Table of band gaps for crystals that contain gallium

Calculations with PW91 in FLEUR MaX-R8.1 yield the band gaps of 8 crystals that contain gallium, which the table collects. The geometries come from an earlier relaxation with PBEsol. Mean atomic masses are given by the formula of each crystal and are not calculated results.

```
crystal,structure,mean atomic mass (u),band gap (eV)
LaGaRu,P4/nmm,103,0.000
YGa3Pt,I-4m2,99,0.000
ScNbGa2,P4/mmm,69,0.000
Ga3SbP2,I-4m2,65,0.486
Mn2GaNiN,P4/mmm,50,0.000
AlGaO3,Cm,29,3.216
Al2GaN3,I-4m2,28,3.232
Al10GaInN12,C2/m,26,3.471
```

Crystals with a higher mean atomic mass tend to have a smaller band gap, though not without exception. The tendency does not hold for Ga3SbP2 and Mn2GaNiN. Although Ga3SbP2 has a higher mean atomic mass (65 u, compared with 50 u), its band gap is larger: 0.486 eV against 0.000 eV. The mean band gap is 3.306 eV for the 3 crystals that contain aluminium and 0.097 eV for the others.